I ran PBEsol calculations in CP2K on 8 crystals of space group P2_1/m, and the table below collects their mean nearest-neighbour distance and band gap. The column for mean atomic mass is derived from each formula, not computed.

| crystal | mean nearest-neighbour distance (Å) | band gap (eV) | mean atomic mass (u) |
|---|---|---|---|
| Zr2TiN3 | 2.1884 | 0.0 | 45.4 |
| HfTiO4 | 1.8783 | 3.5 | 48.4 |
| GeSn2N4 | 1.9448 | 0.3 | 52.3 |
| HfGeO4 | 1.8751 | 2.9 | 52.5 |
| HfSn2N4 | 2.0514 | 0.8 | 67.4 |
| TiIrSi2 | 2.4279 | 0.0 | 74.1 |
| PdPtSi2 | 2.4355 | 0.0 | 89.4 |
| HfTiGe2 | 2.6311 | 0.0 | 92.9 |

Averaged over the 4 crystals that contain hafnium, the band gap is 1.8 eV, against 0.1 eV for the rest. Crystals with a larger band gap mostly have a smaller mean nearest-neighbour distance, though not in every case. Compare HfTiO4 with HfGeO4: HfTiO4 has the larger band gap (3.5 eV versus 2.9 eV), but a mean nearest-neighbour distance (1.8783 Å) that is larger than that of HfGeO4 (1.8751 Å).